The table below collects the Debye temperature and elastic constant C13 of 11 crystals of four elements, all of which were calculated with PBEsol in VASP 6.6.1.

\begin{tabular}{lrr}
\hline
crystal & elastic Debye temperature (K) & C13 (GPa) \\
\hline
Cd2Hg2SeS3 (P3m1) & 178 & 43 \\
CdPb2Te2S (P-3m1) & 179 & 42 \\
GePbSeS (R3m) & 215 & 35 \\
K3Mo2ClO7 (P6\_3/mmc) & 234 & 18 \\
Sc2GaInS6 (R3) & 333 & 61 \\
Al3NiAgIr (P4mm) & 388 & 135 \\
Al2Ga2B3As7 (I-4m2) & 434 & 61 \\
ScGaCu2O4 (R-3m) & 449 & 109 \\
Ba2TiPbO6 (P4/mmm) & 471 & 85 \\
AlB2SbP2 (I-4m2) & 573 & 70 \\
Hf2NbC2N (I4mm) & 601 & 114 \\
\hline
\end{tabular}

In most cases, a crystal whose elastic constant C13 is higher than that of another also has the higher Debye temperature of the two, though some pairs depart from this pattern. An exception can be seen in Al3NiAgIr compared with AlB2SbP2, since Al3NiAgIr has a higher elastic constant C13 (135 GPa as opposed to 70 GPa) but a lower Debye temperature (388 K as opposed to 573 K). Likewise, Cd2Hg2SeS3 has a higher elastic constant C13 than K3Mo2ClO7, with 43 GPa as opposed to 18 GPa, but its Debye temperature is lower: 178 K for Cd2Hg2SeS3 and 234 K for K3Mo2ClO7. Taken as a group, the 4 crystals that contain sulfur show a mean Debye temperature of 226 K, compared with 450 K for the others.